### Calculated substitution energy and distance to the site's neighbours of antimony-doped crystals

We consider 8 antimony-doped crystals. For each of them, substitution energy and distance to the site's neighbours were calculated with PBE, using VASP 6.6.1.

\begin{tabular}{lrrrr}
\hline
crystal & crystal structure & defect & substitution energy (eV) & mean distance to neighbours (Å) \\
\hline
Ga5InN6 & Cm & Sb-doped, cell of 36 atoms & 5.508 & 2.486 \\
CoNi3Si8 & Pm-3m & Sb-doped, cell of 24 atoms & 1.899 & 2.465 \\
Si5Ge & P3m1 & Sb-doped, cell of 36 atoms & 1.143 & 2.591 \\
TiTeSe & – & Sb-doped, sheet, cell of 36 atoms & 1.034 & 2.906 \\
V6OsGe & Pm-3 & Sb-doped, cell of 32 atoms & 0.926 & 2.747 \\
InP & zinc blende & Sb-doped, cell of 32 atoms & 0.538 & 2.783 \\
Si7Sn & R3 & Sb-doped, cell of 32 atoms & 0.273 & 2.646 \\
Li6LaYBi4 & P2/m & Sb-doped, cell of 24 atoms & -0.411 & 3.081 \\
\hline
\end{tabular}

Compare any two crystals in the table. In most cases, the one with the larger distance to the site's neighbours has the lower substitution energy. An example against the trend is Sb-doped TiTeSe compared with Sb-doped Si7Sn. With 2.906 Å against 2.646 Å, Sb-doped TiTeSe has the larger distance to the site's neighbours. Its substitution energy, however, is higher: 1.034 eV against 0.273 eV.

Two conventions apply. The defects are neutral. Their energies are for atoms exchanged with the pure elements.